### Distance to the site's neighbours and maximum gap near the Fermi level of point defects in crystals that contain titanium

Here we look at 16 point defects in crystals that contain titanium. Their distance to the site's neighbours and maximum gap near the Fermi level were calculated in Quantum ESPRESSO with PBE, and the table below shows the results.

| crystal | crystal structure | defect | mean distance to neighbours (Å) | max. gap near the Fermi level (eV) |
|---|---|---|---|---|
| HfTiSn2S8 | C2/m | Sb-doped, cell of 24 atoms | 2.53 | 0.42 |
| HfTiO4 | Pmma | 6.25% N | 2.15 | 0.55 |
| ZrTiPb2O6 | P4mm | 16.7% P | 2.58 | 0.82 |
| TiPtGe | half-Heusler | Au-doped, cell of 24 atoms | 2.64 | 0.88 |
| TiPtSi | half-Heusler | Au-doped, cell of 24 atoms | 2.60 | 0.90 |
| TiO2 | I4_1/amd | N-doped, cell of 30 atoms | 2.01 | 0.93 |
| TiGeO4 | P-42_1m | Nb-doped, cell of 24 atoms | 2.01 | 1.43 |
| PbTiO3 | P4mm | 5.56% N | 1.82 | 1.66 |
| SrTiO3 | P4/mmm | Y-doped, +1% biaxial strain in the (001) plane, cell of 30 atoms | 2.73 | 2.06 |
| SrCaTi2O6 | I-42m | Ba-doped, cell of 40 atoms | 2.82 | 2.14 |
| TiSiO4 | Pnc2 | Zr-doped, cell of 24 atoms | 2.09 | 2.35 |
| ZrTi3O8 | C222 | Nb-doped, cell of 36 atoms | 1.99 | 2.35 |
| HfTi3O8 | Cm | 11.1% Nb | 2.00 | 2.45 |
| Ba2ZrTiO6 | Fm-3m | Ta-doped, cell of 40 atoms | 2.01 | 2.51 |
| BaTiO3 | R3m | Rb-doped, −1.6% biaxial strain in the (0001) plane, cell of 35 atoms | 2.89 | 2.52 |
| HfTiPb2O6 | Pmm2 | 8.33% F | 2.12 | 2.75 |

The maximum gap near the Fermi level is largest for HfTiPb2O6 with 8.33% F, at 2.75 eV, and smallest for Sb-doped HfTiSn2S8, at 0.42 eV. The maximum gap near the Fermi level and the distance to the site's neighbours do not appear to be related in any clear way for these crystals.